Using PET-OMat-S as implemented in UPET, we computed the densities of 15 crystals that contain nickel. The table below summarizes these values. The mean atomic mass in the table is not a calculated result, but follows directly from the chemical formula.

```json
[
  {"crystal": "Ni3Ru7", "structure": "Amm2", "density (g/cm³)": 11.31, "mean atomic mass (u)": 88.4},
  {"crystal": "AlCoNi", "structure": "Cm", "density (g/cm³)": 6.91, "mean atomic mass (u)": 48.2},
  {"crystal": "Ni2Mo3", "structure": "C2/m", "density (g/cm³)": 9.81, "mean atomic mass (u)": 81.0},
  {"crystal": "Ni3AuSn4", "structure": "P2/m", "density (g/cm³)": 9.34, "mean atomic mass (u)": 106.0},
  {"crystal": "Ni3Sn2PCl", "structure": "R3m", "density (g/cm³)": 6.76, "mean atomic mass (u)": 68.6},
  {"crystal": "BaNiF4", "structure": "Cmc2_1", "density (g/cm³)": 4.91, "mean atomic mass (u)": 45.3},
  {"crystal": "CoNiPt2", "structure": "P4/mmm", "density (g/cm³)": 15.75, "mean atomic mass (u)": 126.9},
  {"crystal": "Ni2Cu3AgSn2", "structure": "R3m", "density (g/cm³)": 9.24, "mean atomic mass (u)": 81.7},
  {"crystal": "Ga4NiIr3", "structure": "Im-3m", "density (g/cm³)": 13.57, "mean atomic mass (u)": 114.3},
  {"crystal": "Ni3Cu", "structure": "Cmmm", "density (g/cm³)": 9.08, "mean atomic mass (u)": 59.9},
  {"crystal": "Ga3Ni5", "structure": "Cmmm", "density (g/cm³)": 8.78, "mean atomic mass (u)": 62.8},
  {"crystal": "Mn3NiPdPt", "structure": "Pmm2", "density (g/cm³)": 10.26, "mean atomic mass (u)": 87.5},
  {"crystal": "NiBiP", "structure": "Pca2_1", "density (g/cm³)": 8.92, "mean atomic mass (u)": 99.5},
  {"crystal": "Ti5Nb2NiSi8", "structure": "Pm", "density (g/cm³)": 4.92, "mean atomic mass (u)": 44.3},
  {"crystal": "Ti3TaAl6Ni2", "structure": "P2/m", "density (g/cm³)": 5.58, "mean atomic mass (u)": 50.3}
]
```

The highest density in the table belongs to CoNiPt2 (15.75 g/cm³), and the lowest belongs to BaNiF4 (4.91 g/cm³). There is a broad tendency for the mean atomic mass to be higher in crystals whose density is higher. The trend does not hold for Ni2Mo3 and NiBiP. Although the density of Ni2Mo3, 9.81 g/cm³, is higher than that of NiBiP, 8.92 g/cm³, its mean atomic mass is lower, at 81.0 u against 99.5 u. The lower density of NiBiP compared with Ni2Mo3, despite its heavier atoms, follows from its volume per atom of 18.52 Å³, which exceeds the 13.71 Å³ of Ni2Mo3. Ni3Ru7 and Ni3AuSn4 likewise do not follow the pattern: with a density of 11.31 g/cm³, Ni3Ru7 lies above Ni3AuSn4 at 9.34 g/cm³, but the mean atomic mass of Ni3Ru7, 88.4 u, is lower than the 106.0 u found for Ni3AuSn4. The atoms of Ni3AuSn4 take up more space than those of Ni3Ru7, at 18.85 Å³ compared with 12.98 Å³, and this outweighs their greater mass, making Ni3AuSn4 the less dense crystal. Ga3Ni5 and NiBiP have nearly the same density (8.78 g/cm³ and 8.92 g/cm³), but their mean atomic mass differs clearly, at 62.8 u and 99.5 u.